Below are the outward shift of the neighbours and maximum shift of a host atom of 19 point defects in crystals that contain germanium. None of these numbers are measured. They come from PET-MAD-S 1.6 calculations done in UPET 0.3.1.

```
crystal      crystal structure                                                                        defect  mean outward shift of neighbours (Å)  max. shift of a host atom (Å)
Si3Ge7                     R3m                             Ge-on-Si antisite (site 2 of 3), cell of 30 atoms                                 0.045                          0.047
W4Si7Ge                   Amm2                            Ge-on-W antisite (next to 10 Si), cell of 24 atoms                                 0.056                          0.070
TiPtGe            half-Heusler                                                  Ti vacancy, cell of 23 atoms                                 0.094                          0.094
Si3Ge2Sn3C4                 Cm                             Ge-on-Sn antisite (next to 4 C), cell of 36 atoms                                -0.049                          0.104
GeSnTeSe                   R3m                                           Te-on-Se antisite, cell of 28 atoms                                 0.067                          0.116
GeSn3                    P-4m2  Sn-on-Ge antisite, −1.6% biaxial strain in the (001) plane, cell of 32 atoms                                 0.129                          0.129
Si3Ge4Sn                  Pmm2                   Sn-on-Ge antisite (next to 2 Si and 2 Sn), cell of 32 atoms                                 0.131                          0.138
Si2Ge9Sn                  P3m1                             Sn-on-Si antisite (site 1 of 2), cell of 36 atoms                                 0.178                          0.186
Si4Ge3Sn                  Pmm2                                    Si vacancy (site 3 of 4), cell of 31 atoms                                -0.215                          0.346
Si2Ge9C                   P3m1                                    Ge vacancy (site 7 of 9), cell of 47 atoms                                -0.215                          0.360
Si4GeSn2C5                P3m1                                    Si vacancy (site 1 of 4), cell of 35 atoms                                -0.031                          0.389
Si2Ge5C                   P3m1                                    Ge vacancy (site 2 of 5), cell of 31 atoms                                -0.352                          0.404
Ge7Sn                      R3m                                    Ge vacancy (site 1 of 7), cell of 31 atoms                                -0.395                          0.423
Si8GeSn3                  P31m                          Si vacancy (next to 1 Ge and 3 Sn), cell of 35 atoms                                -0.367                          0.441
SiGe2C                      Cm                                   Ge vacancy (next to 4 Ge), cell of 31 atoms                                -0.283                          0.449
Ge2Se3S                     C2                                    Se vacancy (site 2 of 2), cell of 47 atoms                                -0.356                          0.611
SiGe7                       R3                                    Ge vacancy (site 2 of 3), cell of 31 atoms                                -0.456                          1.184
Si2GeC                     R3m                                                   C vacancy, cell of 27 atoms                                -0.252                          1.467
Si3Ge2Sn                  P3m1                          Si vacancy (next to 3 Si and 1 Sn), cell of 23 atoms                                -0.491                          1.998
```

If you compare maximum shifts of a host atom and outward shifts of the neighbours, the crystals with the larger maximum shifts of a host atom mostly have the smaller outward shifts of the neighbours. The Sn-on-Si antisite in Si2Ge9Sn goes against this. Its maximum shift of a host atom is larger than that of the Ge-on-Si antisite in Si3Ge7 (0.186 Å against 0.047 Å), yet its outward shift of the neighbours is larger (0.178 Å against 0.045 Å).